Calculated maximum shift of a host atom and defect formation energy of point defects in crystals that contain hafnium

The table below lists the maximum shift of a host atom and defect formation energy of 10 point defects in crystals that contain hafnium, which I calculated with PET-OMat-S in UPET.

```json
[
  {"crystal": "HfC", "crystal structure": "I4/mmm", "defect": "C vacancy, +1% biaxial strain in the (001) plane, cell of 31 atoms", "max. shift of a host atom (Å)": 0.089, "defect formation energy (eV)": -0.8},
  {"crystal": "HfTa2Si6", "crystal structure": "C222", "defect": "Ta-on-Hf antisite, cell of 36 atoms", "max. shift of a host atom (Å)": 0.045, "defect formation energy (eV)": -0.1},
  {"crystal": "HfTiN", "crystal structure": "Pmn2_1", "defect": "Ti-on-Hf antisite, cell of 24 atoms", "max. shift of a host atom (Å)": 0.061, "defect formation energy (eV)": 0.0},
  {"crystal": "HfCo2Si2", "crystal structure": "I4/mmm", "defect": "H interstitial, cell of 26 atoms", "max. shift of a host atom (Å)": 0.083, "defect formation energy (eV)": 0.6},
  {"crystal": "HfNiGe", "crystal structure": "half-Heusler", "defect": "Ni interstitial, cell of 25 atoms", "max. shift of a host atom (Å)": 0.079, "defect formation energy (eV)": 0.7},
  {"crystal": "Y3Hf3CoHg2", "crystal structure": "Amm2", "defect": "Y-on-Hg antisite, cell of 27 atoms", "max. shift of a host atom (Å)": 0.173, "defect formation energy (eV)": 1.3},
  {"crystal": "Hf5CN4", "crystal structure": "R-3m", "defect": "Hf vacancy (site 3 of 3), cell of 29 atoms", "max. shift of a host atom (Å)": 0.082, "defect formation energy (eV)": 2.0},
  {"crystal": "HfTi4N5", "crystal structure": "C2/m", "defect": "N vacancy (next to 6 Ti), cell of 29 atoms", "max. shift of a host atom (Å)": 0.128, "defect formation energy (eV)": 3.0},
  {"crystal": "Hf2TiCN2", "crystal structure": "P3m1", "defect": "N vacancy (site 1 of 4), cell of 35 atoms", "max. shift of a host atom (Å)": 0.167, "defect formation energy (eV)": 3.1},
  {"crystal": "ZrHfN2", "crystal structure": "P4/mmm", "defect": "N vacancy (next to 4 Hf and 2 Zr), cell of 31 atoms", "max. shift of a host atom (Å)": 0.042, "defect formation energy (eV)": 3.4}
]
```

If we sort the table by maximum shift of a host atom, the N vacancy in ZrHfN2 comes at one end with 0.042 Å and the Y-on-Hg antisite in Y3Hf3CoHg2 at the other with 0.173 Å. A plot of defect formation energy against maximum shift of a host atom for these crystals would show no clear trend.

Every defect considered is neutral, and I measure its energy against the pure elements as the source and sink of atoms.